# Crystals of space group R-3: effective electron mass, density and mean nearest-neighbour distance

I calculated the effective electron mass, density and mean nearest-neighbour distance of 11 crystals of space group R-3 with PBE, running Quantum ESPRESSO 7.5, and set out the values in the table below.

```
crystal,electron mass (mₑ),density (g/cm³),mean nearest-neighbour distance (Å)
Sr2LaFeO6,1.05,5.43,2.07
TiSn3O8,0.27,6.65,2.04
LiSbO3,0.44,4.92,2.02
Li2NbBiO6,0.74,5.90,1.98
Ti2MnCdO6,2.87,5.14,1.95
ScAlGa2O6,0.36,5.03,1.94
Li2NbAsO6,0.72,4.65,1.91
MgSiO3,0.39,3.68,1.83
MgCu2Si2O6,0.58,3.74,1.73
TaNbH2O6,0.57,6.80,1.58
NbBiH2O6,0.86,6.76,1.57
```

Between density and effective electron mass the table shows no evident connection. Among the crystals that contain niobium, of which there are 4, the density averages 6.03 g/cm³, while among the rest it averages 4.94 g/cm³.

Whether all of these crystals can be synthesised is not something these calculations reveal, and some of them exist only on paper.